Copper-doped crystals: computed change in volume per atom, distance to the site's neighbours and density of states near the Fermi level

This memo covers 10 copper-doped crystals. For each one the table gives change in volume per atom, distance to the site's neighbours and density of states near the Fermi level, as calculated with PBEsol in the unnamed code.

| crystal | crystal structure | defect | change in volume (%) | mean distance to neighbours (Å) | DOS within 0.4 eV of the Fermi level (states/eV per atom) |
|---|---|---|---|---|---|
| LiMg7 | P-6m2 | Cu-doped, +0.5% biaxial strain in the (0001) plane, cell of 24 atoms | -2.169 | 3.0549 | 0.369 |
| AuSn | NiAs type | Cu-doped, cell of 32 atoms | -1.141 | 2.7468 | 0.332 |
| Pd2Si | P-62m | Cu-doped, cell of 27 atoms | -0.741 | 2.4310 | 0.183 |
| NbN | WC type | Cu-doped, cell of 36 atoms | -0.549 | 2.3104 | 0.200 |
| Ba3Zn2Au2P4 | P-3m1 | Cu-doped, cell of 44 atoms | -0.483 | 2.4958 | 0.134 |
| VIr3 | I4/mmm | Cu-doped, cell of 32 atoms | -0.390 | 2.6870 | 0.779 |
| LiFeP | P4/nmm | Cu-doped, cell of 24 atoms | 0.358 | 2.2984 | 0.396 |
| Fe3Co4Ni5 | Amm2 | Cu-doped, cell of 24 atoms | 0.410 | 2.4785 | 0.859 |
| ThNi | Pnma | Cu-doped, cell of 32 atoms | 0.440 | 2.8887 | 0.957 |
| Co2Si | Pnma | Cu-doped, cell of 24 atoms | 0.866 | 2.5154 | 0.924 |

Sorting by density of states near the Fermi level mostly sorts by change in volume per atom as well: crystals with a higher density of states near the Fermi level generally show a larger change in volume per atom. Cu-doped LiMg7 and Cu-doped Ba3Zn2Au2P4 are a case where it does not hold. Cu-doped LiMg7 has 0.369 states/eV per atom for density of states near the Fermi level and Cu-doped Ba3Zn2Au2P4 has 0.134 states/eV per atom, yet the change in volume per atom of Cu-doped LiMg7 is smaller, at -2.169 % against -0.483 %. For density of states near the Fermi level, the range runs from 0.134 states/eV per atom for Cu-doped Ba3Zn2Au2P4 up to 0.957 states/eV per atom for Cu-doped ThNi.